### Films with (110) faces: net spin moment per atom and density of states near the Fermi level

We calculate the net spin moment per atom and density of states near the Fermi level of 12 films with (110) faces with PBE in SIESTA 5.4.2, and the following table reports the results. Before these calculations, we relax the crystal structures with PBEsol.

| crystal | crystal structure | film | net moment per atom (μB) | DOS within 0.2 eV of the Fermi level (states/eV per atom) |
|---|---|---|---|---|
| Co3Pd(110) | Pmmm | 4.1 Å | 1.46 | 1.05 |
| MnNi(110) | CsCl type | 12.2 Å | 2.17 | 0.58 |
| FeNi(110) | P4/mmm | 10.5 Å | 1.70 | 0.80 |
| FeCo(110) | CsCl type | 11.9 Å | 2.25 | 0.59 |
| CoNiSi2(110) | Pmm2 | 8.6 Å | 0.00 | 0.56 |
| Ni(110) | fcc | 6.1 Å | 0.69 | 1.71 |
| MnCoNiPd(110) | Pmm2 | 4.2 Å | 1.67 | 1.06 |
| TiCo2Sn(110) | Heusler | 6.4 Å | 0.04 | 0.67 |
| Mn2CoNi(110) | P4/mmm | 4.0 Å | 2.16 | 1.21 |
| Fe3Ni2(110) | C2/m | 7.5 Å | 1.91 | 1.08 |
| Fe(110) | bcc | 9.8 Å | 2.38 | 1.12 |
| Mn2ZnNi(110) | P4/mmm | 8.2 Å | 1.97 | 0.60 |

The net spin moment per atom spans a range from 0.00 μB for CoNiSi2(110) to 2.38 μB for Fe(110). In this table the density of states near the Fermi level and the net spin moment per atom show no clear relation.